### Worked example: surface energy and density of states near the Fermi level for films with (10-10) faces

Each row of the table is one of 19 films with (10-10) faces. The columns give surface energy and density of states near the Fermi level, calculated with PBEsol and the program VASP 6.6.1.

| crystal | crystal structure | film | surface energy (J/m²) | DOS within 0.2 eV of the Fermi level (states/eV per atom) |
|---|---|---|---|---|
| TaSiC2(10-10) | P6_3mc | 8.3 Å | 1.84 | 0.209 |
| TaN(10-10) | P-62m | 16.5 Å | 2.96 | 0.237 |
| InBi(10-10) | NiAs type | 10.8 Å | 0.39 | 0.616 |
| Al2Co3Cu3(10-10) | R-3m | 3.5 Å | 2.14 | 0.768 |
| AlCo(10-10) | R-3m | 4.6 Å | 1.76 | 0.762 |
| CoNiSi4(10-10) | R-3m | 4.4 Å | 1.96 | 0.439 |
| WB2(10-10) | P6_3/mmc | 7.6 Å | 3.54 | 0.289 |
| MnSb(10-10) | NiAs type | 10.3 Å | 1.05 | 0.620 |
| Nb2C(10-10) | CdI2 type | 10.8 Å | 3.35 | 0.700 |
| AlNi(10-10) | R-3m | 6.2 Å | 1.62 | 0.620 |
| Pd2As(10-10) | P-62m | 17.3 Å | 1.00 | 0.468 |
| Al3Pt2(10-10) | P-3m1 | 7.3 Å | 2.07 | 0.268 |
| Ti2NbN3(10-10) | P-3m1 | 7.8 Å | 2.84 | 0.534 |
| Sc2Al(10-10) | P6_3/mmc | 4.2 Å | 1.59 | 1.419 |
| CsTaTe3(10-10) | P6_3/mmc | 20.7 Å | 0.11 | 0.392 |
| AlCu(10-10) | R-3m | 4.0 Å | 1.31 | 0.476 |
| Al3Cu(10-10) | P-3m1 | 7.3 Å | 0.78 | 0.316 |
| Al3NiCu2(10-10) | P-3m1 | 7.1 Å | 1.53 | 0.361 |
| ZrRuAs(10-10) | P-62m | 17.0 Å | 2.30 | 0.662 |

For WB2(10-10) the surface energy is 3.54 J/m², the highest value in the table. For CsTaTe3(10-10) it is 0.11 J/m², the lowest value. Now we compare the density of states near the Fermi level with the surface energy. In this table, no clear relation between them can be seen.